# Table of density of states near the Fermi level and defect formation energy for point defects in crystals that contain tantalum

This table covers 9 point defects in crystals that contain tantalum. For each one it gives the density of states near the Fermi level and defect formation energy. We calculated these with r2SCAN, using VASP 6.6.1.

| crystal | crystal structure | defect | DOS within 0.4 eV of the Fermi level (states/eV per atom) | defect formation energy (eV) |
|---|---|---|---|---|
| TaWSi4 | Cmmm | Ta-on-W antisite, cell of 36 atoms | 0.23 | −0.25 |
| ZrTa4C5 | R-3m | Zr-on-Ta antisite (site 2 of 2), cell of 40 atoms | 0.28 | −0.63 |
| TaNb2C3 | P2/m | H interstitial, cell of 25 atoms | 0.29 | 1.85 |
| Ta2VB6 | R-3m | Ta-on-V antisite, cell of 36 atoms | 0.35 | 0.23 |
| Ta3V3B4 | P2/m | V vacancy (6-fold site), cell of 29 atoms | 0.43 | 5.12 |
| Ta2CN | P3m1 | C vacancy, cell of 35 atoms | 0.45 | 0.29 |
| ZrTaSi2 | R-3m | Zr vacancy, cell of 27 atoms | 0.49 | 3.65 |
| Ta3W4 | R3 | W vacancy (site 2 of 2), cell of 34 atoms | 0.65 | 4.09 |
| Ta | bcc | Ta interstitial, cell of 33 atoms | 1.00 | 6.85 |

In the table, the defect formation energy ranges from −0.63 eV for the Zr-on-Ta antisite in ZrTa4C5 to 6.85 eV for the Ta interstitial in Ta. So the Ta interstitial in Ta has the highest defect formation energy and the Zr-on-Ta antisite in ZrTa4C5 the lowest defect formation energy. The density of states near the Fermi level and the defect formation energy tend to rise together. A crystal with a higher density of states near the Fermi level usually has a higher defect formation energy too. An exception is the Zr vacancy in ZrTaSi2. Its density of states near the Fermi level is higher than that of the V vacancy in Ta3V3B4, at 0.49 states/eV per atom against 0.43 states/eV per atom. Its defect formation energy is lower, though, at 3.65 eV against 5.12 eV.

The defect energies are for neutral defects. Atoms are exchanged with the pure elements.